**Calculated volume per atom, elastic constant C13, density and transverse speed of sound of crystals that contain gallium**

For 19 crystals that contain gallium, the volume per atom, elastic constant C13, density and transverse speed of sound were calculated with r2SCAN using the unnamed code. The results are given below.

\begin{tabular}{lrrrrr}
\hline
crystal & structure & volume per atom (Å³) & C13 (GPa) & density (g/cm³) & transverse speed of sound (km/s) \\
\hline
GaNi5P & P4/mmm & 11.3 & 149.74 & 8.3 & 3.5 \\
ScGa2InO6 & P-3m1 & 11.2 & 144.53 & 5.8 & 3.9 \\
YGaO3 & P6\_3cm & 12.3 & 144.44 & 5.6 & 3.8 \\
LuAlGa2O6 & R3 & 10.1 & 109.68 & 7.2 & 3.6 \\
Sc5GaN6 & P-3m1 & 11.0 & 95.36 & 4.7 & 5.4 \\
Ga3AlN4 & R-3m & 9.1 & 81.92 & 6.7 & 5.1 \\
TiGa2Ag & P-6m2 & 16.4 & 77.71 & 7.5 & 2.8 \\
Al5GaP3N3 & P3m1 & 15.0 & 72.42 & 3.1 & 4.7 \\
HfZn2Ga & P4/mmm & 16.0 & 70.69 & 9.8 & 2.8 \\
GaInP2 & P-4m2 & 22.9 & 57.06 & 4.5 & 3.1 \\
GaInSe3 & R32 & 23.7 & 42.99 & 5.9 & 1.8 \\
Sr3GaN3 & P6\_3/m & 19.2 & 42.61 & 4.6 & 3.0 \\
LiGa3As2Se2 & P-4m2 & 23.0 & 34.71 & 4.7 & 2.5 \\
Al3Ga3SbAs5 & P3m1 & 23.8 & 32.82 & 4.6 & 3.1 \\
GaInTe3 & R32 & 30.4 & 31.70 & 6.2 & 1.2 \\
GaIn5As6 & P31m & 27.4 & 30.26 & 5.5 & 2.4 \\
Al2GaBiAs2 & P3m1 & 25.8 & 29.54 & 5.2 & 2.6 \\
Ga2HgTe4 & I-42m & 32.4 & 20.71 & 6.2 & 1.6 \\
AlGaBi2 & P3m1 & 32.2 & 19.16 & 6.6 & 1.9 \\
\hline
\end{tabular}

The transverse speed of sound ranges from 1.2 km/s for GaInTe3 to 5.4 km/s for Sc5GaN6. Crystals with a higher transverse speed of sound tend to have a smaller volume per atom. The tendency does not hold for Al5GaP3N3 and LuAlGa2O6. Although Al5GaP3N3 has the higher transverse speed of sound, 4.7 km/s compared with 3.6 km/s, its volume per atom of 15.0 Å³ is larger than the 10.1 Å³ of LuAlGa2O6.